## The distance to the site's neighbours and change in volume per atom of point defects in crystals that contain indium

Calculations with MACE-MPA-0 in MACE 0.3.16 give the distance to the site's neighbours and change in volume per atom of the 11 point defects in crystals that contain indium collected in the table.

```
crystal     crystal structure                      defect  mean distance to neighbours (Å)  change in volume (%)
Al2Ga3InN6                 Cm                      25% Mn                           2.0315                   1.4
InGaZnO4                  R3m  Rh-doped, cell of 28 atoms                           2.0988                  −1.9
AlInO3                    R32                    12.5% Sn                           2.1196                  −0.1
MgGaInO4                  R3m  Sb-doped, cell of 28 atoms                           2.2096                   5.0
Sc3InN4                 Pm-3m                     6.25% C                           2.2998                   0.7
Sc5InN6                 P-3m1                    4.17% Si                           2.4559                   2.8
AlIn2AsN2                  Pm  Pb-doped, cell of 24 atoms                           2.5492                   7.8
Al2GaInO6               P-3m1                    16.7% Cl                           2.6080                  15.6
Ga6InSb7                 Imm2                    14.3% Se                           2.6320                  −1.0
In3SbAs2                   Cm                    8.33% Cd                           2.7370                  −0.4
Mg3InAg4                 R-3m  Au-doped, cell of 32 atoms                           3.0801                  −0.1
```

There is no obvious connection here between distance to the site's neighbours and change in volume per atom.